Below are the lattice parameter a and elastic constant C13 for 8 crystals of space group P3m1 that contain phosphorus. All values were calculated with LDA using Quantum ESPRESSO 7.5.

| crystal | a (Å) | C13 (GPa) |
|---|---|---|
| B6Sb5P | 3.60 | 40.7 |
| AlB2SbP2 | 3.56 | 49.1 |
| Al3AsP2 | 3.89 | 45.5 |
| Al4AsP3 | 3.87 | 44.7 |
| Al3P2N | 3.58 | 61.9 |
| AlGa2SbP2 | 3.98 | 38.5 |
| GaB2P3 | 3.37 | 65.5 |
| Ga2BP3 | 3.60 | 51.9 |

AlGa2SbP2 has the largest lattice parameter a in the table, 3.98 Å, and GaB2P3 the smallest, 3.37 Å. On the whole, the elastic constant C13 is lower where the lattice parameter a is larger.

Compare Al3AsP2 with B6Sb5P. The lattice parameter a of Al3AsP2 is larger (3.89 Å against 3.60 Å), while its elastic constant C13 is higher (45.5 GPa against 40.7 GPa). Similar lattice parameter a does not mean similar elastic constant C13. For B6Sb5P and Al3P2N the lattice parameter a is 3.60 Å and 3.58 Å, the elastic constant C13 40.7 GPa and 61.9 GPa. Averaged over the 4 crystals that contain boron, the lattice parameter a is 3.53 Å, compared with 3.83 Å for the rest.